**Calculated gap between filled and empty levels and maximum atomic spin moment of point defects in crystals that contain silicon**

For 8 point defects in crystals that contain silicon, the gap between filled and empty levels and maximum atomic spin moment were calculated with r2SCAN using GPAW and are given below.

| crystal | crystal structure | defect | gap between filled and empty levels (eV) | max. spin moment of an atom (μB) |
|---|---|---|---|---|
| ZnSiCl6 | R-3 | Zn vacancy, cell of 31 atoms | 0.0 | 0.08 |
| SiGe5N8 | Pm | Bi-doped, cell of 28 atoms | 0.0 | 0.13 |
| BeSiAs2 | I-42d | As vacancy, cell of 31 atoms | 0.1 | 0.13 |
| Si3Ge2SnN8 | Pm | In-doped, cell of 28 atoms | 0.0 | 0.19 |
| SiP | – | Si-on-P antisite (site 1 of 3), sheet, cell of 36 atoms | 1.0 | 0.25 |
| SiO2 | C2 | H interstitial, cell of 25 atoms | 4.9 | 0.26 |
| TiSiC2 | P3m1 | 6.25% B | 0.5 | 0.27 |
| Si2GeSnO8 | P1 | B-doped, cell of 24 atoms | 0.7 | 0.37 |

Crystals with a larger gap between filled and empty levels mostly have a larger maximum atomic spin moment as well. The Si-on-P antisite in SiP does not follow this tendency: its gap between filled and empty levels is larger than that of TiSiC2 with 6.25% B (1.0 eV compared with 0.5 eV), yet its maximum atomic spin moment is smaller (0.25 μB compared with 0.27 μB).